The following table holds 8 crystals of space group Cm that contain nitrogen. For each of them the effective electron mass, minimum direct gap and effective hole mass were calculated with LDA, and the program used was SIESTA 5.4.2. The crystal structures used here had been relaxed beforehand with PBE.

```
crystal	electron mass (mₑ)	minimum direct gap (eV)	hole mass (mₑ)
Al2GaBN4	0.352	3.254	0.6
YAlGaN3	0.648	2.437	1.2
Sc2AlInN4	0.514	1.512	0.5
Sc2AlGaN4	0.400	1.413	0.4
Sc2AlIn3N6	0.157	1.268	0.5
YSc2AlN4	0.260	1.227	0.5
YAlIn2N4	0.144	0.935	1.9
ScIn5N6	0.080	0.444	0.3
```

On the whole, the minimum direct gap is larger where the effective electron mass is larger, although this is a tendency and not a strict rule. Sc2AlInN4 and Al2GaBN4 go against this. Although Sc2AlInN4 has the larger effective electron mass of the two (0.514 mₑ and 0.352 mₑ), its minimum direct gap of 1.512 eV is smaller than the 3.254 eV of Al2GaBN4. Of all the crystals in the table, Al2GaBN4 has the largest minimum direct gap, 3.254 eV, and ScIn5N6 the smallest, 0.444 eV. Calculations of this kind do not tell us whether all of these crystals can actually be made. Some of them exist only on paper.